### Computed density of states near the Fermi level, maximum atomic spin moment and degree of spin polarisation near the Fermi level of crystals that contain cobalt

We computed density of states near the Fermi level, maximum atomic spin moment and degree of spin polarisation near the Fermi level with PBE in FLEUR for 16 crystals that contain cobalt, and the table gives the results. The crystal structures had been relaxed beforehand, using PBEsol. Unlike the other columns, the mean atomic mass needs no calculation, since the formula fixes it.

```
crystal     structure  DOS within 0.2 eV of the Fermi level (states/eV per atom)  max. spin moment of an atom (μB)  degree of spin polarisation (%)  mean atomic mass (u)
Al3CoNiIr        P3m1                                                        0.6                             0.361                                8                  65.1
CoGe             R-3m                                                        0.8                             0.157                               14                  65.8
Co2RhRu          R-3m                                                        1.4                             1.300                               16                  80.5
CoNiCuSn        F-43m                                                        0.9                             0.506                               28                  75.0
Ga3Co2Ir       P4/mmm                                                        0.4                             0.335                               28                  86.5
Fe4CoNi            Pm                                                        0.9                             2.541                               32                  56.8
In2Co2NiAu       P3m1                                                        0.8                             0.946                               41                 100.5
Fe5CoCuPt      P4/mmm                                                        0.8                             2.609                               43                  74.6
CoCu3            Cmmm                                                        0.7                             1.380                               49                  62.4
CoCu4Ag            Pm                                                        0.6                             1.428                               49                  70.2
Co3Cu3Pt2        P4mm                                                        0.9                             1.774                               54                  94.7
CoCuPt           P3m1                                                        0.9                             1.788                               62                 105.9
AlCo2Rh          Immm                                                        1.0                             1.648                               64                  61.9
Co3Cu3Pt2       P-4m2                                                        1.1                             1.825                               66                  94.7
Co2NiPt          C2/m                                                        1.0                             1.805                               67                  92.9
Co3Pd           P-6m2                                                        1.0                             1.800                               68                  70.8
```

The largest maximum atomic spin moment in the table belongs to Fe5CoCuPt (2.609 μB), the smallest to CoGe (0.157 μB). As a rule, crystals with a larger maximum atomic spin moment here also have a higher degree of spin polarisation near the Fermi level, though not every pair follows it. Look at Fe4CoNi and AlCo2Rh to see that the rule is not strict: Fe4CoNi has a larger maximum atomic spin moment (2.541 μB against 1.648 μB), but a lower degree of spin polarisation near the Fermi level (32 % against 64 %). The same thing happens with Fe5CoCuPt and CoCuPt. Here Fe5CoCuPt has the larger maximum atomic spin moment, 2.609 μB against 1.788 μB, yet its degree of spin polarisation near the Fermi level is lower: 43 % for Fe5CoCuPt and 62 % for CoCuPt. If we split the table, the 5 crystals that contain platinum average 1.960 μB in maximum atomic spin moment, the remaining ones 1.127 μB.